**Crystals of space group C2/m that contain iridium: degree of spin polarisation near the Fermi level, lattice parameter a and maximum atomic spin moment**

Calculated degree of spin polarisation near the Fermi level, lattice parameter a and maximum atomic spin moment are given for 7 crystals of space group C2/m that contain iridium, using PBEsol as implemented in VASP.

\begin{tabular}{lrrr}
\hline
crystal & degree of spin polarisation (\%) & a (Å) & max. spin moment of an atom (μB) \\
\hline
CoIr & 13.0 & 8.59 & 0.94 \\
Co3NiIr2 & 14.3 & 10.98 & 1.55 \\
Co5NiIr2 & 29.3 & 8.70 & 1.76 \\
Mn2CoIr & 8.8 & 8.31 & 0.45 \\
CoIr2Ru3 & 0.0 & 8.80 & 0.55 \\
Co6Ir & 41.1 & 8.27 & 1.68 \\
Co2PtIr & 26.0 & 8.54 & 1.73 \\
\hline
\end{tabular}

The data show a tendency for maximum atomic spin moment to be larger where degree of spin polarisation near the Fermi level is higher. An exception is Mn2CoIr, whose degree of spin polarisation near the Fermi level of 8.8 % exceeds that of CoIr2Ru3 (0.0 %), yet whose maximum atomic spin moment (0.45 μB) is smaller than that of CoIr2Ru3 (0.55 μB). The highest degree of spin polarisation near the Fermi level in the table belongs to Co6Ir (41.1 %), the lowest to CoIr2Ru3 (0.0 %).